## Table of density and bulk modulus for crystals that contain arsenic

Below are calculated values of the density and bulk modulus for 11 crystals that contain arsenic. The method is GFN1-xTB, and the program is tblite. The mean atomic mass depends only on the formula, not on the calculations.

```
crystal            density (g/cm³)  bulk modulus (GPa)  mean atomic mass (u)
GaIn3AsN3 (Cm)                6.12                65.5                  66.4
Ga5InSbAs5 (P3m1)             5.31                58.5                  80.0
In5As3P2 (Imm2)               5.22                58.4                  86.1
Ga4SbAs3 (Pmm2)               5.13                56.4                  78.2
Ga4SbAs2P (P-42m)             4.87                59.4                  72.7
AlGa4As4N (R3m)               4.84                64.0                  62.0
In4AsP3 (P3m1)                4.83                63.7                  78.4
In5AsP4 (Imm2)                4.78                64.5                  77.3
Ga2InAsP2 (Imm2)              4.56                67.8                  65.2
Al5GaAs5P (Pmm2)              3.85                66.2                  50.9
Al2AsP (R3m)                  3.10                68.7                  40.0
```

The bulk modulus is highest for Al2AsP, with 68.7 GPa. It is lowest for Ga4SbAs3, with 56.4 GPa. Crystals with a higher bulk modulus mostly have a lower mean atomic mass. There are exceptions.

The tendency fails for GaIn3AsN3 and AlGa4As4N. Of the two, GaIn3AsN3 has the higher bulk modulus, with 65.5 GPa against 64.0 GPa. But the mean atomic mass of GaIn3AsN3 is higher: 66.4 u against 62.0 u. The mean bulk modulus is 58.1 GPa for the 3 crystals that contain antimony. It is 64.8 GPa for the remaining crystals.